**Crystals of space group P-6m2 that contain carbon compared by elastic constant C11, volume per atom and Young's modulus**

The elastic constant C11, volume per atom and Young's modulus of 16 crystals of space group P-6m2 that contain carbon were calculated with UPET 0.3.1 at the PET-OMat-S level and are collected in the table.

```json
[
  {"crystal": "W2MoC3", "C11 (GPa)": 668, "volume per atom (Å³)": 10.52, "Young's modulus (GPa)": 615.77},
  {"crystal": "NbCr4MoC6", "C11 (GPa)": 581, "volume per atom (Å³)": 9.19, "Young's modulus (GPa)": 562.01},
  {"crystal": "Nb4CrC2N3", "C11 (GPa)": 548, "volume per atom (Å³)": 10.68, "Young's modulus (GPa)": 495.74},
  {"crystal": "Ta2MoCN2", "C11 (GPa)": 574, "volume per atom (Å³)": 10.85, "Young's modulus (GPa)": 470.62},
  {"crystal": "NbCrC2", "C11 (GPa)": 499, "volume per atom (Å³)": 9.99, "Young's modulus (GPa)": 465.12},
  {"crystal": "NbV4MoC6", "C11 (GPa)": 517, "volume per atom (Å³)": 9.84, "Young's modulus (GPa)": 395.21},
  {"crystal": "ZrHfAl3C4", "C11 (GPa)": 390, "volume per atom (Å³)": 11.98, "Young's modulus (GPa)": 347.14},
  {"crystal": "V6AlSiC4", "C11 (GPa)": 362, "volume per atom (Å³)": 10.83, "Young's modulus (GPa)": 343.79},
  {"crystal": "Cr6AlSiC4", "C11 (GPa)": 345, "volume per atom (Å³)": 10.10, "Young's modulus (GPa)": 294.07},
  {"crystal": "Ta4AlGeC2", "C11 (GPa)": 309, "volume per atom (Å³)": 14.43, "Young's modulus (GPa)": 273.43},
  {"crystal": "Ti6CrAlC4", "C11 (GPa)": 337, "volume per atom (Å³)": 12.42, "Young's modulus (GPa)": 263.22},
  {"crystal": "Ti4ZnSiC2", "C11 (GPa)": 272, "volume per atom (Å³)": 13.42, "Young's modulus (GPa)": 212.95},
  {"crystal": "Ti4ZnGeC2", "C11 (GPa)": 271, "volume per atom (Å³)": 13.67, "Young's modulus (GPa)": 206.29},
  {"crystal": "Ti4ZnSnC2", "C11 (GPa)": 252, "volume per atom (Å³)": 14.49, "Young's modulus (GPa)": 188.60},
  {"crystal": "Ti6NbCrC4", "C11 (GPa)": 310, "volume per atom (Å³)": 12.60, "Young's modulus (GPa)": 158.83},
  {"crystal": "Ca2Y2As2C", "C11 (GPa)": 89, "volume per atom (Å³)": 26.03, "Young's modulus (GPa)": 65.49}
]
```

On the whole, the elastic constant C11 is lower where the volume per atom is larger. Compare Ta2MoCN2 and Cr6AlSiC4: 10.85 Å³ against 10.10 Å³ for the volume per atom, but 574 GPa against 345 GPa for the elastic constant C11, so the elastic constant C11 of Ta2MoCN2 is higher despite its larger volume per atom. The largest volume per atom belongs to Ca2Y2As2C (26.03 Å³), the smallest volume per atom to NbCr4MoC6 (9.19 Å³).

Whether each of these crystals can actually be made is not something these calculations show. Some exist only on paper.